## The formation energy and maximum atomic spin moment of crystals that contain tungsten from calculation

Collected below are the formation energy and maximum atomic spin moment of 11 crystals that contain tungsten, obtained from PBE+U calculations carried out with VASP. The mean atomic mass is not a calculated result. It follows directly from the chemical formula.

\begin{tabular}{lrrrr}
\hline
crystal & structure & formation energy (eV/atom) & mean atomic mass (u) & max. spin moment of an atom (μB) \\
\hline
Gd3WC7 & Cmcm & 0.42 & 67 & 6.99 \\
Gd2W3Si4 & P2\_1/c & -0.48 & 109 & 6.90 \\
GdW2SiB & Cmcm & -0.24 & 113 & 6.89 \\
EuLuWC2 & Pnma & -0.03 & 107 & 6.67 \\
FeWSn2O6 & C2/m & -1.77 & 57 & 3.75 \\
LiFeWO4 & P4\_322 & -2.02 & 44 & 3.70 \\
CsCrW2O8 & Pccm & -2.08 & 57 & 2.93 \\
Ba3Cr2WO9 & P6\_3/mmc & -2.80 & 56 & 2.88 \\
Ca2VWO6 & P2\_1/c & -2.84 & 41 & 2.56 \\
CsVW2O8 & C2/m & -2.29 & 57 & 1.84 \\
CsVWO6 & Imma & -2.33 & 52 & 0.00 \\
\hline
\end{tabular}

Where the formation energy is higher, the maximum atomic spin moment is usually larger too. A comparison of EuLuWC2 with Gd2W3Si4 runs the other way. With −0.03 eV/atom against −0.48 eV/atom, the formation energy of EuLuWC2 is higher, while its maximum atomic spin moment, 6.67 μB against 6.90 μB, is smaller. No crystal in the table exceeds Gd3WC7 in maximum atomic spin moment (6.99 μB), and none falls below CsVWO6 (0.00 μB). A mean maximum atomic spin moment of 2.52 μB holds for the 7 crystals that contain oxygen, and one of 6.86 μB for all other entries.